The table lists the maximum atomic spin moment and density of states near the Fermi level of 8 films with (001) faces, calculated with r2SCAN in the unnamed code. Structural relaxation had been done separately, with PBE.

```
crystal,crystal structure,film,max. spin moment of an atom (μB),DOS within 0.2 eV of the Fermi level (states/eV per atom)
Fe5Ni7Ru2(001),–,"9 Å, Ru at the surface",3.07,0.90
FeNi(001),–,"9 Å, Fe at the surface",3.19,0.80
MnFe6(001),C2/m,11.3 Å,3.20,0.78
Fe2Ni(001),I4/mmm,22.2 Å,3.06,0.71
Fe3Ni2Sb10(001),–,"8 Å, Ni at the surface",2.30,0.70
Ni2Cu3Au(001),–,"13 Å, Ni at the surface",0.93,0.66
Ti3BSe2(001),–,"9 Å, B at the surface",0.79,0.51
VO2(001),C2/m,12.3 Å,1.04,0.34
```

As a tendency, crystals with a higher density of states near the Fermi level also showed a larger maximum atomic spin moment. Fe5Ni7Ru2(001) and MnFe6(001) went against this. Fe5Ni7Ru2(001) had the higher density of states near the Fermi level, 0.90 states/eV per atom against 0.78 states/eV per atom, but its maximum atomic spin moment, 3.07 μB, was smaller than the 3.20 μB of MnFe6(001). Averaged over the 5 crystals that contain iron, the density of states near the Fermi level was 0.78 states/eV per atom, compared with 0.50 states/eV per atom for the others. The lowest density of states near the Fermi level in the table belonged to VO2(001) (0.34 states/eV per atom), the highest to Fe5Ni7Ru2(001) (0.90 states/eV per atom).